Table below has 21 films with (100) faces. Columns: minimum direct gap, electron affinity, ionisation energy and surface energy. All values calculated with PBE in GPAW 26.7.0.

```
crystal,crystal structure,film,minimum direct gap (eV),electron affinity (eV),ionisation energy (eV),surface energy (J/m²)
InAuAsCl(100),Pmn2_1,6.1 Å,0.94,5.7,6.42,-0.097
Al2GaAs3(100),Imm2,6.1 Å,0.72,4.9,5.25,0.708
Si2PbC3(100),Imm2,9.8 Å,0.56,4.8,5.04,1.972
SrCdGeTe4(100),P-42m,12.6 Å,0.61,4.8,5.41,0.130
Na3AsSe4(100),P-42_1c,14.8 Å,0.79,4.7,5.53,0.206
NbVO5(100),Pmn2_1,3.7 Å,2.41,4.7,7.04,0.427
Al5AsP4(100),I-4,4.4 Å,1.01,4.6,5.48,1.083
MgZnO2(100),Pmmn,7.6 Å,0.55,4.3,4.82,1.763
In2SbAs(100),Pmn2_1,6.8 Å,0.45,4.3,4.77,0.417
AlB2N3(100),Imm2,4.1 Å,1.29,4.3,5.48,2.006
GaAlAs2(100),P-4m2,14.3 Å,1.16,4.2,5.10,0.644
Li3PSe4(100),I-42m,8.9 Å,1.26,4.2,5.40,0.358
Li3PS4(100),I-42m,8.4 Å,1.91,3.9,5.75,0.454
ZnCd4Te5(100),Imm2,6.9 Å,1.50,3.8,5.29,0.228
Ga2TeS2(100),I4_1md,14.5 Å,1.84,3.5,5.33,0.408
MgGeN2(100),Pna2_1,5.6 Å,1.54,3.5,4.92,1.515
Mg3Br4F2(100),I4/mmm,7.8 Å,3.88,3.5,7.33,0.069
Cs2Se3(100),Cmc2_1,8.1 Å,1.11,3.3,4.36,0.141
Si2CN4(100),Aea2,11.1 Å,3.78,2.8,6.57,1.194
Li2AgSb(100),Cmcm,4.0 Å,0.27,2.8,2.96,0.415
HfO2(100),P4_2/nmc,14.4 Å,3.77,2.0,5.73,0.998
```

Largest value of minimum direct gap is for Mg3Br4F2(100) (3.88 eV). Smallest is for Li2AgSb(100) (0.27 eV). Minimum direct gap and ionisation energy tend to rise together here. There are exceptions. One case that does not fit: Ga2TeS2(100) against InAuAsCl(100). The minimum direct gap of Ga2TeS2(100) is larger (1.84 eV against 0.94 eV). Its ionisation energy is lower (5.33 eV against 6.42 eV).